For 12 crystals that contain calcium, the table gives maximum zone-centre phonon frequency without LO shift and density. The values come from MACE-MPA-0 calculations that I run in MACE.

| crystal | structure | max. phonon at Γ, no LO shift (cm⁻¹) | density (g/cm³) |
|---|---|---|---|
| CaMg4Sc | F-43m | 303.76 | 1.9 |
| CsCaBr3 | cubic perovskite | 175.13 | 3.6 |
| Ca2Cr2O5 | P4/mmm | 679.59 | 3.9 |
| CaTi3O6 | P4/mmm | 739.42 | 4.0 |
| BaCaTi2O6 | P-6m2 | 686.89 | 4.4 |
| Ca2Zn5O7 | R3m | 539.89 | 4.4 |
| Ca3BiPO7 | I4mm | 842.25 | 4.5 |
| CaLiNbSnO6 | F-43m | 856.92 | 4.5 |
| SrCaZrMnO6 | Pmmm | 776.83 | 4.8 |
| BaCaTi2O6 | I-42m | 760.00 | 4.9 |
| SrCaZrSnO6 | P4/mmm | 777.38 | 5.1 |
| CaZr2PbO6 | P4/mmm | 774.44 | 6.0 |

On the whole, the density rises with the maximum zone-centre phonon frequency without LO shift: where the maximum zone-centre phonon frequency without LO shift is higher, the density tends to be higher too. CaLiNbSnO6 and CaZr2PbO6 go against this: CaLiNbSnO6 has the higher maximum zone-centre phonon frequency without LO shift (856.92 cm⁻¹ against 774.44 cm⁻¹), yet its density is lower, 4.5 g/cm³ against 6.0 g/cm³.

The density is highest for CaZr2PbO6, at 6.0 g/cm³, and lowest for CaMg4Sc, at 1.9 g/cm³. Averaged over the crystals that contain zirconium, 3 in all, the density is 5.3 g/cm³. For the rest it is 4.0 g/cm³.